In this table you will find 11 point defects in crystals that contain gallium. I computed their substitution energy and change in volume per atom with SevenNet-0, running SevenNet 0.13.0.

| crystal | crystal structure | defect | substitution energy (eV) | change in volume (%) |
|---|---|---|---|---|
| GaCuO2 | P6_3/mmc | Ti-doped, cell of 32 atoms | -2.912 | 0.824 |
| AlGaCu2O4 | P-3m1 | Si-doped, cell of 32 atoms | -1.703 | -1.998 |
| GaP | zinc blende | Br-doped, cell of 32 atoms | 0.106 | 1.346 |
| Al2GaInAsP3 | Cm | Mg-doped, cell of 48 atoms | 0.566 | 0.822 |
| Ga5As3P2 | R3m | Sb-doped, cell of 40 atoms | 0.613 | 1.026 |
| AlGa2PN2 | P3m1 | C-doped, cell of 36 atoms | 1.268 | 0.086 |
| AlGaIn2N4 | P2_1 | Zn-doped, cell of 32 atoms | 1.482 | 1.032 |
| Al3Ga2AsP4 | R3m | Pb-doped, cell of 30 atoms | 2.224 | 3.152 |
| GaAl3N4 | Pmc2_1 | Zn-doped, cell of 32 atoms | 3.792 | 1.333 |
| SrLaGaO4 | I4mm | Pb-doped, cell of 35 atoms | 3.986 | 5.800 |
| Ga3AlN4 | P3m1 | As-doped, cell of 32 atoms | 4.977 | 5.431 |

Of the crystals in the table, Pb-doped SrLaGaO4 has the largest change in volume per atom (5.800 %) and Si-doped AlGaCu2O4 the smallest (-1.998 %). As a rough rule, the larger the change in volume per atom, the higher the substitution energy, with some exceptions.

I would point to Br-doped GaP and C-doped AlGa2PN2 as a case that goes against this. Although Br-doped GaP has the larger change in volume per atom (1.346 %, compared with 0.086 %), its substitution energy (0.106 eV) is lower than that of C-doped AlGa2PN2 (1.268 eV). A near match in change in volume per atom, 0.824 % for Ti-doped GaCuO2 and 0.822 % for Mg-doped Al2GaInAsP3, does not carry over to the substitution energy, which is -2.912 eV and 0.566 eV.